For 6 sheets that contain sulfur, ionisation energy, minimum direct gap and electron affinity were computed. The method was PBE+rVV10L, and the program was VASP. The table shows the results.

```
crystal                    form  ionisation energy (eV)  minimum direct gap (eV)  electron affinity (eV)
Sn2SeS                 2 layers                    4.36                      0.9                    3.70
MoS2               single layer                    5.95                      1.7                    4.21
InS       turned 180°, S over S                    6.22                      1.5                    4.74
ZrTiPtS6           single layer                    6.10                      1.2                    5.22
ZrTiSnS6           single layer                    6.41                      0.9                    5.90
TiS2               single layer                    6.78                      1.0                    6.05
```

Sorted by electron affinity, the crystals show a mostly rising ionisation energy. A crystal with a larger electron affinity usually has a higher ionisation energy. ZrTiPtS6 and InS break the trend. The electron affinity is larger for ZrTiPtS6 (5.22 eV) than for InS (4.74 eV). The ionisation energy is lower for ZrTiPtS6 (6.10 eV) than for InS (6.22 eV).

The mean electron affinity is 5.72 eV for the 3 crystals that contain titanium. It is 4.22 eV for the rest. The electron affinity is largest for TiS2 (6.05 eV) and smallest for Sn2SeS (3.70 eV).